**Density of states near the Fermi level and work function computed for films that contain hafnium**

The table lists density of states near the Fermi level and work function for 14 films that contain hafnium, calculated with WC in SIESTA 5.4.2. The geometries are those obtained from an earlier relaxation with PBEsol.

```
crystal,crystal structure,film,DOS within 0.2 eV of the Fermi level (states/eV per atom),work function (eV)
HfTi2N3(110),I4/mmm,8.7 Å,0.461,2.342
Hf2TiC2O(110),I4/mmm,4.5 Å,0.403,2.609
HfTi3Pd2(101),–,"12 Å, Hf at the surface",0.887,2.924
Hf2Ta3C5(010),Immm,6.8 Å,0.201,3.348
Zr2HfN3(10-10),P-3m1,5.5 Å,0.481,3.353
Hf2NiRu(110),P4/mmm,8.9 Å,0.805,3.785
HfC(001),rock salt,9.2 Å,0.139,3.838
HfNiSi2(100),Pmn2_1,7.7 Å,0.378,4.016
Hf2TiC3(010),Immm,9.0 Å,0.163,4.062
HfTa2Si6(001),C222,13.3 Å,0.436,4.071
Zr3Hf2B10(11-20),–,"8 Å, Hf at the surface",0.441,4.119
HfTa2C3(10-10),P-3m1,5.5 Å,0.544,4.333
HfNi2Si2(100),I4/mmm,5.6 Å,0.742,4.484
HfVO4(100),P-42_1m,4.7 Å,0.454,4.650
```

The largest work function in the table belongs to HfVO4(100) (4.650 eV), the smallest to HfTi2N3(110) (2.342 eV). Sorting the entries by density of states near the Fermi level does not produce any recognizable order in work function. Averaged over the 4 crystals that contain titanium, the work function is 2.984 eV. Averaged over the rest, it is 4.000 eV.